## Bulk modulus, mean nearest-neighbour distance and transverse speed of sound: results for crystals of space group R3m

We ran PET-MAD-S 1.6 calculations in UPET for 11 crystals of space group R3m. The table shows the resulting bulk modulus, mean nearest-neighbour distance and transverse speed of sound. The column with mean atomic mass needs no calculation. The formula fixes it.

| crystal | bulk modulus (GPa) | mean nearest-neighbour distance (Å) | transverse speed of sound (km/s) | mean atomic mass (u) |
|---|---|---|---|---|
| ZnSiBi2 | 42.3 | 2.69 | 1.696 | 127.86 |
| Ga7Sb5As2 | 53.0 | 2.57 | 2.450 | 89.05 |
| Hf4SeS7 | 46.6 | 2.56 | 2.240 | 84.78 |
| ZnHgSeS | 57.3 | 2.42 | 1.776 | 94.25 |
| Si12GeSn | 80.8 | 2.37 | 4.098 | 37.74 |
| Ga3In2As4N | 68.7 | 2.34 | 2.569 | 75.25 |
| Cu2PBr | 59.5 | 2.26 | 1.704 | 59.49 |
| Ga3InSb2N2 | 71.7 | 2.25 | 1.927 | 74.44 |
| ZrHfN2 | 183.1 | 2.12 | 2.763 | 74.43 |
| NbSi3C4 | 203.7 | 1.91 | 5.537 | 28.15 |
| B2PN | 226.3 | 1.69 | 7.194 | 16.65 |

In most cases, the crystal with the higher bulk modulus has the smaller mean nearest-neighbour distance. Compare Si12GeSn and Cu2PBr. Si12GeSn has a higher bulk modulus (80.8 GPa, against 59.5 GPa for Cu2PBr), but a larger mean nearest-neighbour distance (2.37 Å, against 2.26 Å). Of all crystals here, B2PN has the highest bulk modulus (226.3 GPa) and ZnSiBi2 the lowest bulk modulus (42.3 GPa). Of the crystals, 4 contain nitrogen. Their mean bulk modulus is 137.4 GPa, against 77.6 GPa for the others.